**Worked example: lattice parameter a and formation energy of crystals of space group P3m1 that contain carbon**

In this exercise we look at 8 crystals of space group P3m1 that contain carbon. For each one, the lattice parameter a and formation energy were calculated with optB86b-vdW, using VASP.

| crystal | a (Å) | formation energy (eV/atom) |
|---|---|---|
| GePb2C | 3.638 | 0.967 |
| GeSn2C | 3.482 | 0.555 |
| Si5Ge2SnC4 | 3.376 | 0.365 |
| HfSiC2 | 3.320 | −0.135 |
| Zr2Ge2SnC | 3.300 | 0.139 |
| Si2Ge2SnC | 3.204 | 0.275 |
| TiSiC2 | 3.204 | −0.180 |
| WSiC2 | 3.108 | 0.166 |

Of all the crystals listed, GePb2C has the largest lattice parameter a, 3.638 Å, while WSiC2 has the smallest, 3.108 Å. There is a clear tendency here: where the lattice parameter a is larger, the formation energy is usually higher too. A departure from this is found for HfSiC2 and Si2Ge2SnC. Although the lattice parameter a of HfSiC2 is larger (3.320 Å versus 3.204 Å), its formation energy is lower (−0.135 eV/atom versus 0.275 eV/atom).